Results for films that contain bismuth: electron affinity, mean nearest-neighbour distance and ionisation energy

In the table, calculated values of the electron affinity, mean nearest-neighbour distance and ionisation energy are given for 14 films that contain bismuth. The calculations were performed with VASP at the PBEsol level.

| crystal | crystal structure | film | electron affinity (eV) | mean nearest-neighbour distance (Å) | ionisation energy (eV) |
|---|---|---|---|---|---|
| La2BiSb(11-20) | R-3m | 4.6 Å | 3.2 | 3.08 | 3.9 |
| SrHfBiSb(11-20) | R3m | 8.5 Å | 3.7 | 2.93 | 3.7 |
| BiSbTe(11-20) | P3m1 | 6.6 Å | 4.1 | 2.92 | 4.4 |
| BiAs(11-20) | R3m | 12.6 Å | 4.5 | 2.78 | 4.5 |
| Bi2Se3(100) | Pnma | 17.5 Å | 4.3 | 2.78 | 5.3 |
| BiSbTe2S(010) | Cm | 6.3 Å | 4.5 | 2.73 | 4.6 |
| Al4Ga2Bi3Sb3(11-20) | – | 9 Å, Bi at the surface | 3.9 | 2.67 | 4.3 |
| NaBiS2(010) | Fdd2 | 5.8 Å | 4.0 | 2.61 | 5.0 |
| Bi2Se2O(100) | P4/nmm | 6.1 Å | 4.8 | 2.56 | 4.8 |
| AgBiS2(11-20) | R-3m | 8.0 Å | 3.9 | 2.47 | 4.7 |
| Li2ScBiS4(010) | C2/m | 7.6 Å | 3.2 | 2.43 | 5.5 |
| Bi2O3(0001) | R-3c | 6.9 Å | 1.9 | 2.17 | 4.0 |
| SrBi2O6(11-20) | P-31m | 5.6 Å | 6.2 | 2.08 | 7.1 |
| NaBiF6(001) | Fm-3m | 8.6 Å | 7.0 | 2.05 | 10.0 |

The highest ionisation energy in the table is found for NaBiF6(001) (10.0 eV), and the lowest for SrHfBiSb(11-20) (3.7 eV). The ionisation energy and the mean nearest-neighbour distance are found to change in opposite directions in most cases. Not every pair fits. For Bi2Se3(100) the ionisation energy is 5.3 eV and the mean nearest-neighbour distance is 2.78 Å. For Bi2O3(0001) they are 4.0 eV and 2.17 Å. The mean nearest-neighbour distance of Bi2Se3(100) is larger, although its ionisation energy is higher.